The table lists outward shift of the neighbours, defect formation energy and maximum shift of a host atom for 9 point defects in crystals that contain aluminium, calculated with SevenNet-0+D3(BJ) in SevenNet 0.13.0.

| crystal | crystal structure | defect | mean outward shift of neighbours (Å) | defect formation energy (eV) | max. shift of a host atom (Å) |
|---|---|---|---|---|---|
| ScAl2GaO6 | R3 | Al-on-Ga antisite, cell of 40 atoms | −0.1 | −2.9 | 0.07 |
| AlGaPN | P3m1 | Ga vacancy (next to 1 N and 3 P), −1% biaxial strain in the (0001) plane, cell of 31 atoms | −0.2 | 0.0 | 0.38 |
| AlGaAsP | R3m | As-on-Al antisite, cell of 28 atoms | 0.0 | 1.5 | 0.11 |
| Al2SbP | R3m | P vacancy, cell of 27 atoms | −0.4 | 2.5 | 1.51 |
| Al2InAsP2 | P3m1 | P vacancy (next to 3 Al and 1 In), cell of 23 atoms | −0.3 | 3.0 | 1.19 |
| Al5As3P2 | R3m | P vacancy (site 1 of 2), cell of 39 atoms | −0.3 | 3.7 | 0.81 |
| Al3GaO6 | R3 | O vacancy (site 1 of 2), cell of 39 atoms | −0.1 | 6.2 | 0.61 |
| Al2GaInN4 | P-42m | Ga vacancy, cell of 31 atoms | 0.2 | 7.5 | 0.20 |
| K2NaAlF6 | Fm-3m | Al vacancy, cell of 39 atoms | 0.0 | 16.8 | 0.44 |

Crystals with a larger maximum shift of a host atom tend to have a smaller outward shift of the neighbours. The tendency does not hold in every case. Compare the Ga vacancy in Al2GaInN4 and the Al-on-Ga antisite in ScAl2GaO6: the former has the larger maximum shift of a host atom (0.20 Å against 0.07 Å), but its outward shift of the neighbours is larger (0.2 Å against −0.1 Å). The 5 crystals that contain gallium have a mean maximum shift of a host atom of 0.27 Å, the remaining ones a mean of 0.99 Å. The Al-on-Ga antisite in ScAl2GaO6 has the smallest maximum shift of a host atom in the table, at 0.07 Å. The largest maximum shift of a host atom, 1.51 Å, is found for the P vacancy in Al2SbP.

Defect energies are for neutral defects, with atoms exchanged with the pure elements.